# Films with (010) faces and their minimum direct gap, electron affinity and mean nearest-neighbour distance

The table lists 10 films with (010) faces together with their minimum direct gap, electron affinity and mean nearest-neighbour distance, as calculated with PBEsol in VASP 6.6.1.

```
crystal          crystal structure                     film  minimum direct gap (eV)  electron affinity (eV)  mean nearest-neighbour distance (Å)
NaLiSb2Se4(010)                 Cm                   11.5 Å                    0.432                   4.386                                2.619
GaIn4AsP4(010)                  Cm                    8.2 Å                    1.182                   4.008                                2.464
Al3InAs4(010)                   Cm                    4.1 Å                    1.982                   3.732                                2.429
Y2O3(010)                     Pccn                   12.1 Å                    2.456                   1.886                                2.117
LaTaO4(010)                 Cmc2_1                   14.7 Å                    3.314                   3.056                                2.020
ZrHfO4(010)                     Pc                    5.0 Å                    3.538                   3.819                                1.999
InAlN2(010)                      –  12 Å, In at the surface                    1.146                   4.225                                1.940
MgZn3O4(010)                    Cm                    8.1 Å                    1.687                   4.214                                1.921
GeSn2N4(010)                P2_1/m                    6.6 Å                    0.425                   5.473                                1.887
MgSiN2(010)                 Pna2_1                   12.9 Å                    3.238                   2.520                                1.801
```

At the top end of the minimum direct gap column is ZrHfO4(010) (3.538 eV), and at the bottom end is GeSn2N4(010) (0.425 eV). On the whole, the electron affinity goes down as the minimum direct gap goes up, although some crystals may not fit the trend.

ZrHfO4(010) and Y2O3(010) go against this. The minimum direct gap of ZrHfO4(010) is larger (3.538 eV versus 2.456 eV), but its electron affinity, 3.819 eV, is larger than the 1.886 eV of Y2O3(010). The 4 crystals that contain oxygen have a mean minimum direct gap of 2.749 eV, compared with 1.401 eV for the rest.